# Crystals that contain magnesium, calculated minimum direct gaps

The table below gives the minimum direct gaps of 9 crystals that contain magnesium, which I calculated with LDA+U in VASP 6.6.1. All structures used here had first been relaxed with r2SCAN. The mean atomic mass column comes from the formula alone, not from the calculations.

```json
[
  {"crystal": "MgZn2CdO4", "structure": "R3m", "minimum direct gap (eV)": 0.67, "mean atomic mass (u)": 41},
  {"crystal": "Mg2CdWO6", "structure": "Imm2", "minimum direct gap (eV)": 1.75, "mean atomic mass (u)": 44},
  {"crystal": "Mg2GeSnO6", "structure": "C2/m", "minimum direct gap (eV)": 2.43, "mean atomic mass (u)": 34},
  {"crystal": "MgZn4S5", "structure": "R3m", "minimum direct gap (eV)": 2.45, "mean atomic mass (u)": 45},
  {"crystal": "Mg2TiGeO6", "structure": "C2/m", "minimum direct gap (eV)": 2.72, "mean atomic mass (u)": 27},
  {"crystal": "MgZnO2", "structure": "R-3m", "minimum direct gap (eV)": 2.75, "mean atomic mass (u)": 30},
  {"crystal": "SrMgO2", "structure": "Cmcm", "minimum direct gap (eV)": 3.53, "mean atomic mass (u)": 36},
  {"crystal": "Mg2SiGeO6", "structure": "C2/m", "minimum direct gap (eV)": 3.75, "mean atomic mass (u)": 25},
  {"crystal": "MgTiO3", "structure": "R-3", "minimum direct gap (eV)": 4.04, "mean atomic mass (u)": 24}
]
```

As a rule, a higher mean atomic mass goes with a smaller minimum direct gap here, with some exceptions. The tendency does not hold for MgZn4S5 and MgZn2CdO4. Although MgZn4S5 has the higher mean atomic mass, 45 u compared with 41 u, its minimum direct gap of 2.45 eV is larger than the 0.67 eV of MgZn2CdO4. SrMgO2 and Mg2TiGeO6 likewise go against the tendency. Although SrMgO2 has the higher mean atomic mass of the two, at 36 u versus 27 u for Mg2TiGeO6, its minimum direct gap of 3.53 eV is larger than that of Mg2TiGeO6, which is 2.72 eV. The 3 crystals that contain zinc have a mean minimum direct gap of 1.96 eV, against 3.04 eV for the others.